## Results for crystals of space group Immm (density and minimum optical phonon frequency)

For this table I ran SevenNet with SevenNet-l3i5 on 12 crystals of space group Immm and took their density and minimum optical phonon frequency from the output.

```
crystal    density (g/cm³)  min. optical phonon at Γ (cm⁻¹)
ZrTi4N5               5.76                              146
Ti2NbN3               6.34                              116
Ir3WO8               10.88                              107
WMo3Si8               7.07                              101
Zr2Hf3C5             10.07                               97
Co2PtSi6              6.47                               88
Hf2SiSnO8             7.63                               70
CsO                   4.46                               58
BiSbTe3               7.04                               12
CrGe2Se3              5.65                              -74
Hf2TiO6               8.88                             -135
SiGe2SnO8             5.81                             -157
```

There is no pattern I can make out linking minimum optical phonon frequency to density for these crystals. A quick word on the phonon frequencies in the table: where a value is negative, it stands for an imaginary frequency, and that tells us the structure isn't stable as it stands.